What follows is a set of 8 crystals of space group I-4 that contain sulfur, with the minimum direct gap and effective electron mass of each worked out by calculation with PBE in GPAW.

\begin{tabular}{lrr}
\hline
crystal & minimum direct gap (eV) & electron mass (mₑ) \\
\hline
Zn4TeSe2S & 1.157 & 0.10 \\
GaInAg2S4 & 0.606 & 0.11 \\
LiIn2CuS4 & 0.706 & 0.15 \\
InCuGeS4 & 1.092 & 0.20 \\
Ga2CdS4 & 2.062 & 0.21 \\
Al2CdS4 & 2.783 & 0.26 \\
Li2ZnSnS4 & 2.138 & 0.37 \\
SiGeS4 & 2.491 & 1.06 \\
\hline
\end{tabular}

A larger effective electron mass tends to go with a larger minimum direct gap in this table. The trend is not without exceptions. The effective electron mass of LiIn2CuS4 is larger than that of Zn4TeSe2S, 0.15 mₑ compared with 0.10 mₑ, but the minimum direct gap of LiIn2CuS4 is smaller: 0.706 eV against 1.157 eV. For effective electron mass, SiGeS4 sits at the upper end of the table with 1.06 mₑ and Zn4TeSe2S at the lower end with 0.10 mₑ. Calculations of this kind cannot tell us whether all of these crystals can actually be made, and some of them exist only on paper.